# A look at density of states near the Fermi level and Fermi velocity in elemental crystals

Here 8 elemental crystals are set side by side by their density of states near the Fermi level and Fermi velocity. Every value was computed with SCAN using GPAW. The geometry of each crystal came from an earlier relaxation with PBEsol, a method other than the one used for the values here.

```
crystal  structure  DOS within 0.2 eV of the Fermi level (states/eV per atom)  mean Fermi velocity (×10⁵ m/s)
Au             fcc                                                      0.271                           14.06
Au        P6_3/mmc                                                      0.278                           13.76
Al        P6_3/mmc                                                      0.385                           13.43
In             fcc                                                      0.399                           15.92
W              bcc                                                      0.400                            9.12
Ge        P6_3/mmc                                                      0.412                           13.31
Zr             hcp                                                      0.876                            3.76
Sc            R-3m                                                      1.813                            2.18
```

As a rule, crystals with a higher density of states near the Fermi level here have a lower Fermi velocity, though the pattern is not without exceptions. In and Au (P6_3/mmc) go against the tendency: In has the higher density of states near the Fermi level of the two (0.399 states/eV per atom against 0.278 states/eV per atom), while its Fermi velocity is higher (15.92 ×10⁵ m/s against 13.76 ×10⁵ m/s). Of all the crystals listed, Sc has the highest density of states near the Fermi level, namely 1.813 states/eV per atom, and Au (fcc) the lowest, namely 0.271 states/eV per atom. Close as In and W are in density of states near the Fermi level (0.399 states/eV per atom and 0.400 states/eV per atom), they stand well apart in Fermi velocity: 15.92 ×10⁵ m/s for In, 9.12 ×10⁵ m/s for W.